# Titanium vacancies: calculated maximum shift of a host atom, defect formation energy and outward shift of the neighbours

For 6 titanium vacancies, we calculated the maximum shift of a host atom, defect formation energy and outward shift of the neighbours with SevenNet-0+D3(BJ), using SevenNet 0.13.0. The results are given below.

```
crystal    crystal structure                                      defect  max. shift of a host atom (Å)  defect formation energy (eV)  mean outward shift of neighbours (Å)
Mg2TiO4               spinel                Ti vacancy, cell of 27 atoms                           0.34                        15.745                                   0.3
TiGeO4                  Cmmm                Ti vacancy, cell of 23 atoms                           0.20                        14.726                                   0.1
KLaTi2O6                Amm2                Ti vacancy, cell of 29 atoms                           0.31                        14.278                                   0.1
BaSrTi2O6               P4mm  Ti vacancy (site 1 of 2), cell of 29 atoms                           0.30                        14.225                                   0.1
TiBrN                   Pmmn                Ti vacancy, cell of 23 atoms                           0.28                         8.631                                   0.2
Rb4TiSe4               P-43m                Ti vacancy, cell of 35 atoms                           0.76                         5.581                                   0.7
```

The maximum shift of a host atom spans from 0.20 Å for the Ti vacancy in TiGeO4 to 0.76 Å for the Ti vacancy in Rb4TiSe4. Crystals with a larger outward shift of the neighbours tend to have a larger maximum shift of a host atom as well. The Ti vacancy in TiBrN departs from this trend. Its outward shift of the neighbours is larger than that of the Ti vacancy in KLaTi2O6 (0.2 Å against 0.1 Å), yet its maximum shift of a host atom is smaller (0.28 Å against 0.31 Å). Each defect is neutral, and its energy refers to exchange of atoms with the pure elements.